Crystals of space group C222 that contain bismuth: calculated lattice parameter a and formation energy

For 10 crystals of space group C222 that contain bismuth, we calculated the lattice parameter a and formation energy with PBEsol, using VASP 6.6.1. The results are given below. Mean atomic masses are obtained from the formula and are not results of the calculations.

```
crystal       mean atomic mass (u)   a (Å)  formation energy (eV/atom)
Ga4CdNiBi4                   128.6  6.5291                      0.1021
CdNiBi8                      184.3  6.6737                      0.0492
AgAuBi8                      197.7  6.6126                      0.0367
AlGaIn4Bi4P2                 121.2  6.2835                      0.0263
Ge2BiSb3Te8                  124.3  8.5625                     -0.0129
AuPdBi4Sb4                   162.6  6.4818                     -0.0256
AuPdBi8                      197.5  6.6578                     -0.0540
Ge2BiSb3Se8                   96.5  8.0294                     -0.1861
Ge2BiSb3S8                    69.7  7.7011                     -0.2143
Al6BiSbAs4                    66.0  5.8697                     -0.2539
```

Ge2BiSb3Te8 has the largest lattice parameter a in the table, and Al6BiSbAs4 has the smallest lattice parameter a. No systematic trend connects the lattice parameter a with the mean atomic mass in the table. Along the series Ge2BiSb3S8 7.7011 Å, Ge2BiSb3Se8 8.0294 Å, Ge2BiSb3Te8 8.5625 Å, each step down the group raises the lattice parameter a.